Using VASP 6.6.1, the maximum atomic spin moment, surface energy, mean nearest-neighbour distance and work function of 15 films with (110) faces were calculated with PBE. The results are set out in the table below.

| crystal | crystal structure | film | max. spin moment of an atom (μB) | surface energy (J/m²) | mean nearest-neighbour distance (Å) | work function (eV) |
|---|---|---|---|---|---|---|
| MnSb4(110) | C2/m | 7.9 Å | 3.43 | 0.64 | 2.6980 | 4.5 |
| CePdBi(110) | half-Heusler | 12.1 Å | 1.00 | 0.91 | 2.8861 | 3.3 |
| MnAlInCu(110) | P4mm | 6.3 Å | 3.27 | 0.95 | 2.6250 | 4.4 |
| AlCoNi(110) | half-Heusler | 5.8 Å | 1.33 | 1.42 | 2.3129 | 4.6 |
| FePd(110) | P4/mmm | 3.8 Å | 3.10 | 1.73 | 2.5409 | 4.6 |
| MnNi(110) | P4/mmm | 8.2 Å | 3.75 | 1.75 | 2.4760 | 4.5 |
| Fe2NiPt(110) | Pmmm | 8.6 Å | 2.93 | 1.87 | 2.5086 | 5.0 |
| Fe2CoPd(110) | P4/mmm | 3.9 Å | 2.98 | 1.92 | 2.4040 | 4.6 |
| AlFe(110) | CsCl type | 8.1 Å | 2.11 | 1.94 | 2.5044 | 4.6 |
| VNiSi(110) | half-Heusler | 3.9 Å | 0.96 | 1.95 | 2.2723 | 4.4 |
| MnFeNi2(110) | P4/mmm | 7.4 Å | 3.94 | 1.98 | 2.4666 | 4.4 |
| Co2NiIr(110) | Pmmm | 8.4 Å | 1.75 | 2.01 | 2.4934 | 5.2 |
| FeNi(110) | P4/mmm | 10.7 Å | 2.94 | 2.36 | 2.4888 | 4.6 |
| FeCoB(110) | Fmmm | 5.4 Å | 2.75 | 2.59 | 2.0435 | 4.4 |
| Co3Ir(110) | Cmc2_1 | 8.7 Å | 1.93 | 2.69 | 2.4667 | 4.8 |

Ordering the crystals by mean nearest-neighbour distance does not bring any evident order to their maximum atomic spin moment. Compare MnNi(110) and AlFe(110). Their mean nearest-neighbour distance is almost equal, at 2.4760 Å and 2.5044 Å, whereas the maximum atomic spin moment is 3.75 μB for the one and 2.11 μB for the other. The 4 crystals that contain manganese have a mean maximum atomic spin moment of 3.60 μB, the others one of 2.16 μB. The maximum atomic spin moment ranges from 0.96 μB for VNiSi(110) to 3.94 μB for MnFeNi2(110).